The volume per atom and Fermi velocity were calculated for 8 crystals that contain lithium. The method is LAK. The program is VASP 6.6.1. Mean atomic mass is fixed by the formula. It is not an output of the calculations.

| crystal | volume per atom (Å³) | mean Fermi velocity (×10⁵ m/s) | mean atomic mass (u) |
|---|---|---|---|
| LiCu (CsCl type) | 12.95 | 8.415 | 35 |
| Li2AlAg (F-43m) | 15.98 | 10.488 | 37 |
| Li2AuGe (F-43m) | 15.19 | 10.079 | 71 |
| Li3Si (Cu3Au type) | 15.20 | 6.931 | 12 |
| LiMg2Zn (Heusler) | 18.13 | 11.594 | 30 |
| Li2GaPt (F-43m) | 14.04 | 9.132 | 70 |
| Li2AuSn (F-43m) | 17.74 | 10.860 | 82 |
| LiTiO2 (P4/mmm) | 8.85 | 5.108 | 22 |

Crystals with a larger volume per atom mostly have a higher Fermi velocity. Li3Si is an exception. Its volume per atom is larger than that of Li2GaPt (15.20 Å³ against 14.04 Å³). But its Fermi velocity is lower: 6.931 ×10⁵ m/s against 9.132 ×10⁵ m/s.